The following lattice parameter a and density of 12 crystals of space group P-43m that contain phosphorus come from calculations I ran in VASP 6.6.1 with PBE. Note on the table: the mean atomic mass is taken from the formula and is not a calculated quantity.

| crystal | a (Å) | mean atomic mass (u) | density (g/cm³) |
|---|---|---|---|
| Ga4PN3 | 4.80 | 44.0 | 5.281 |
| Ga4P | 4.71 | 62.0 | 4.936 |
| Ga4SbP3 | 5.69 | 61.7 | 4.460 |
| Ga4P3N | 5.27 | 48.2 | 4.376 |
| MoB3P4 | 4.83 | 31.5 | 3.722 |
| SnP4 | 5.08 | 48.5 | 3.080 |
| AlB3P4 | 4.81 | 22.9 | 2.729 |
| AlP7 | 5.44 | 30.5 | 2.520 |
| SiP7 | 5.46 | 30.6 | 2.504 |
| Si7P | 5.42 | 28.4 | 2.371 |
| Ge3PS4 | 6.46 | 47.1 | 2.323 |
| SbP3S4 | 6.32 | 42.9 | 2.254 |

On the whole, the lattice parameter a falls as the density rises, though not for every pair. The tendency does not hold for Ga4SbP3 and AlB3P4. Although Ga4SbP3 has the higher density, 4.460 g/cm³ compared with 2.729 g/cm³, its lattice parameter a of 5.69 Å is larger than the 4.81 Å of AlB3P4. I find the largest value of lattice parameter a for Ge3PS4, 6.46 Å, and the smallest for Ga4P, 4.71 Å.